The table below lists the maximum atomic spin moment and distance to the site's neighbours of 9 point defects in crystals that contain platinum, all calculated with PBE in GPAW.

| crystal | crystal structure | defect | max. spin moment of an atom (μB) | mean distance to neighbours (Å) |
|---|---|---|---|---|
| PdPt | P4/mmm | 25% Fe, −0.75% biaxial strain in the (001) plane | 3.293 | 2.776 |
| Fe2Pd3Pt3 | P4mm | 25% Cu | 3.227 | 2.762 |
| PtRh | R-3m | 25% Ni | 0.938 | 2.732 |
| Ni2Pt | P-3m1 | 25% Ag, −3% biaxial strain in the (0001) plane | 0.784 | 2.713 |
| YPtSb | half-Heusler | 25% V | 1.889 | 2.675 |
| Fe6PdPt | P4/mmm | 16.7% Ru | 2.763 | 2.649 |
| FeCoNiPt | Pmmm | 25% Au, −1% biaxial strain in the (001) plane | 2.882 | 2.627 |
| PtTe2 | – | 4.17% P, sheet | 0.137 | 2.408 |
| K2PtBr4 | P4/mmm | 6.25% Se, +2.4% biaxial strain in the (001) plane | 0.271 | 2.366 |

In most cases, a crystal with a larger maximum atomic spin moment than another also has a larger distance to the site's neighbours. Among the departures from this tendency is FeCoNiPt with 25% Au. Its maximum atomic spin moment of 2.882 μB exceeds the 0.938 μB of PtRh with 25% Ni, whereas its distance to the site's neighbours (2.627 Å) is smaller than the 2.732 Å found for PtRh with 25% Ni. Another exception is found in Fe6PdPt with 16.7% Ru and Ni2Pt with 25% Ag. Here Fe6PdPt with 16.7% Ru has the larger maximum atomic spin moment, 2.763 μB against 0.784 μB for Ni2Pt with 25% Ag, while its distance to the site's neighbours of 2.649 Å is smaller than that of Ni2Pt with 25% Ag, which is 2.713 Å.